Calculated change in volume per atom, maximum gap near the Fermi level and distance to the site's neighbours of point defects in crystals that contain boron

This table holds calculated change in volume per atom, maximum gap near the Fermi level and distance to the site's neighbours for 13 point defects in crystals that contain boron. I ran the calculations in the unnamed code at the HSE06 level.

| crystal | crystal structure | defect | change in volume (%) | max. gap near the Fermi level (eV) | mean distance to neighbours (Å) |
|---|---|---|---|---|---|
| B | R-3m | Be-doped, cell of 48 atoms | 0.886 | 1.05 | 1.837 |
| MgB4 | Pnma | Sn-doped, cell of 40 atoms | 6.606 | 0.26 | 2.287 |
| BP | wurtzite | Cl-doped, cell of 72 atoms | 0.977 | 0.74 | 2.239 |
| BN | wurtzite | Fe-doped, cell of 72 atoms | 2.493 | 2.97 | 1.812 |
| YAl3B4O12 | R32 | In-doped, cell of 40 atoms | 5.200 | 6.29 | 1.952 |
| Ga5InBAs7 | R3m | 5% Be | -1.210 | 0.30 | 2.283 |
| SiB3 | Imma | S-doped, cell of 32 atoms | 0.838 | 1.27 | 1.905 |
| Ga3B4P7 | I-4m2 | 12.5% Al | 4.289 | 1.07 | 2.300 |
| AgBC4N4 | P-43m | P-doped, cell of 40 atoms | 2.032 | 5.16 | 1.532 |
| CaPdBN | P4/nmm | C-doped, cell of 32 atoms | 0.368 | 0.29 | 1.418 |
| InAg2BSe4 | I-4 | Ga-doped, cell of 32 atoms | -1.625 | 1.61 | 2.449 |
| BaBBiS4 | P-1 | Zn-doped, cell of 42 atoms | -0.324 | 1.83 | 2.228 |
| SrB2C2 | I4/mcm | Ga-doped, cell of 40 atoms | 3.214 | 0.80 | 1.840 |

Of the crystals listed, In-doped YAl3B4O12 has the largest maximum gap near the Fermi level (6.29 eV) and Sn-doped MgB4 the smallest maximum gap near the Fermi level (0.26 eV). Knowing the distance to the site's neighbours of a crystal in this table tells little about its maximum gap near the Fermi level.